## Mean nearest-neighbour distance, formation energy and density across crystals of three elements

The following table gives mean nearest-neighbour distance, formation energy and density for 12 crystals of three elements. The values were obtained from rev-vdW-DF2 calculations performed with VASP 6.6.1.

```
crystal,structure,mean nearest-neighbour distance (Å),formation energy (eV/atom),density (g/cm³)
TaNb3S8,Imm2,2.4726,-1.2171,5.24
TaMo3S8,Imm2,2.4205,-1.0710,5.53
TiMo2S6,C2/m,2.3995,-1.0453,4.41
WMo3Se8,Pmm2,2.5406,-0.6505,7.44
MgZnTe2,Amm2,2.8012,-0.4338,5.14
TaNbSi4,P4/mmm,2.6876,-0.4118,7.25
TiMoTe4,P2/m,2.7508,-0.3823,7.10
Ni2SeS,P3m1,2.2255,-0.2963,5.71
TaMo3Te8,P-6m2,2.7498,-0.2632,8.01
Hf3GeSn2,P-6m2,2.8258,-0.2009,10.21
Sb4Te5Se,P2/m,3.0274,-0.1552,6.28
Ge3SnTe4,Pm,2.8144,-0.1077,6.05
```

Formation energy and mean nearest-neighbour distance broadly go together in this set, with a higher formation energy usually matched by a larger mean nearest-neighbour distance. The tendency does not hold for Ni2SeS compared with WMo3Se8. Although the formation energy of Ni2SeS is higher, -0.2963 eV/atom as opposed to -0.6505 eV/atom, its mean nearest-neighbour distance of 2.2255 Å is smaller than the 2.5406 Å of WMo3Se8. TiMo2S6 and TaNb3S8 also do not follow the trend. The formation energy is higher for TiMo2S6 (-1.0453 eV/atom) than for TaNb3S8 (-1.2171 eV/atom), while the mean nearest-neighbour distance of TiMo2S6 (2.3995 Å) is smaller than that of TaNb3S8 (2.4726 Å). Of the crystals listed, 4 contain sulfur. Their mean formation energy is -0.9074 eV/atom, while that of the others is -0.3257 eV/atom.